The table lists the minimum direct gap and electron affinity of 14 films with (100) faces, calculated with PW91 in SIESTA. Relaxation of the structures had been carried out beforehand with PBEsol.

| crystal | crystal structure | film | minimum direct gap (eV) | electron affinity (eV) |
|---|---|---|---|---|
| Sr2ZrHfO6(100) | I4/m | 11.5 Å | 3.877 | 1.807 |
| SrZrO3(100) | Pnma | 8.7 Å | 3.555 | 2.028 |
| ZrO2(100) | P4_2/nmc | 5.4 Å | 2.571 | 2.056 |
| YAlO3(100) | Pnma | 8.0 Å | 3.557 | 2.708 |
| MgGeN2(100) | Pna2_1 | 5.5 Å | 1.653 | 3.164 |
| MgZnO2(100) | Pmn2_1 | 4.9 Å | 2.458 | 3.171 |
| LaTaSi2O8(100) | I-4m2 | 10.3 Å | 3.062 | 3.921 |
| Al3Ga2Sb5(100) | C2 | 14.6 Å | 0.463 | 4.025 |
| Si3C(100) | Pmn2_1 | 10.0 Å | 0.768 | 4.291 |
| In3SbAs2(100) | I-4m2 | 6.6 Å | 0.801 | 4.385 |
| AlIn2P3(100) | I-4m2 | 6.1 Å | 0.786 | 4.689 |
| AlGa2P2N(100) | Imm2 | 5.4 Å | 0.360 | 4.699 |
| Ga2O3(100) | C2/m | 17.9 Å | 2.192 | 4.871 |
| In2O3(100) | C2/m | 17.4 Å | 0.779 | 5.626 |

The minimum direct gap and the electron affinity tend to move in opposite directions, a larger minimum direct gap usually being accompanied by a smaller electron affinity. An exception is seen for Ga2O3(100) and Al3Ga2Sb5(100): Ga2O3(100) has the larger minimum direct gap of the two (2.192 eV against 0.463 eV), yet its electron affinity is larger (4.871 eV against 4.025 eV). The electron affinity is largest for In2O3(100), with 5.626 eV, and smallest for Sr2ZrHfO6(100), with 1.807 eV.